Crystals of space group R-3m: minimum direct gaps

Calculations with PBE0@PBE in GPAW 26.7.0 give the minimum direct gaps of 11 crystals of space group R-3m, collected in the table below. Structural relaxation was done beforehand, with PBEsol. The column for mean atomic mass is the exception here: it is read off the formula, not computed.

```
crystal     minimum direct gap (eV)  mean atomic mass (u)
NaSbTe2                       2.044                   100
Ba2SbCl                       2.182                   108
Ba2AsCl                       2.419                    96
Ba2PCl                        2.525                    85
Ba2NCl                        2.697                    81
NaInSe2                       2.738                    74
YInN2                         3.689                    58
Si5GeN8                       4.455                    23
Zn2Al3InO8                    5.450                    32
SrCdF4                        7.494                    46
KYF4                         10.237                    34
```

- As a rule, the mean atomic mass falls as the minimum direct gap rises in this table.
- Not every pair fits. With a minimum direct gap of 7.494 eV, SrCdF4 is ahead of Si5GeN8 at 4.455 eV, but its mean atomic mass of 46 u is higher than the 23 u of Si5GeN8.
- On average, the minimum direct gap comes to 2.456 eV for the 4 crystals that contain barium, and to 5.158 eV for the rest.
- The minimum direct gap declines steadily along Ba2NCl 2.697 eV, Ba2PCl 2.525 eV, Ba2AsCl 2.419 eV, Ba2SbCl 2.182 eV, where one element is swapped for the next one down its group.
- KYF4 tops the list for minimum direct gap with 10.237 eV, while NaSbTe2 comes last with 2.044 eV.